The table below lists the minimum direct gap and mean nearest-neighbour distance of 14 crystals of space group Cmmm, as calculated with r2SCAN+rVV10 in the unnamed plane-wave code.

```
crystal      minimum direct gap (eV)  mean nearest-neighbour distance (Å)
W2MoO9                          1.34                                1.896
HfSnO4                          3.07                                2.065
RbKAl2F8                        8.27                                1.964
SiCO4                           2.79                                1.619
Mg3ZnO4                         4.25                                2.094
Sn3PbO8                         0.92                                2.064
Ba4MgZr5O15                     3.76                                2.224
TiGeO4                          1.71                                1.903
SiSn2PbO8                       0.93                                1.919
ZrTi2Pb3O9                      2.47                                2.087
HfSiSn2O8                       3.03                                1.910
ZrTi3O8                         2.46                                1.964
Si3GeO8                         4.96                                1.775
TaNbO5                          1.76                                1.904
```

In this set of crystals, the minimum direct gap shows no clear dependence on the mean nearest-neighbour distance. The mean minimum direct gap is 1.44 eV among the 3 crystals that contain lead and 3.40 eV among those that do not. The smallest minimum direct gap is obtained for Sn3PbO8, with 0.92 eV, and the largest for RbKAl2F8, with 8.27 eV.